Minimum direct gaps for a set of crystals that contain zinc

Calculated values of the minimum direct gaps follow for 11 crystals that contain zinc. The method is PBE+D3, and the program is SIESTA 5.4.2. The structures used here are those relaxed with PBE. The mean atomic mass comes from the formula alone, not from the calculations.

| crystal | structure | minimum direct gap (eV) | mean atomic mass (u) |
|---|---|---|---|
| ZnCdHgTe3 | P3m1 | 0.2 | 127 |
| Zn5CdO6 | P3m1 | 0.3 | 45 |
| Zn2TeS | R3m | 0.5 | 73 |
| ZnCd2Te3 | I-4m2 | 0.8 | 112 |
| Zn3Te2S | Cm | 0.8 | 81 |
| Zn6Cd2Te2SeS5 | Cmm2 | 1.0 | 69 |
| InGaZnO4 | R3m | 1.2 | 45 |
| Zn4CdSe4S | Imm2 | 1.3 | 72 |
| ZnGeP2 | I-42d | 1.3 | 50 |
| MgZn2O3 | P6_3mc | 1.5 | 34 |
| ZnGeN2 | Pna2_1 | 1.8 | 42 |

The mean atomic mass tends to fall as the minimum direct gap rises. Zn4CdSe4S and Zn5CdO6 run against this tendency. Zn4CdSe4S has the larger minimum direct gap, 1.3 eV against 0.3 eV, but its mean atomic mass, 72 u, is higher than the 45 u of Zn5CdO6.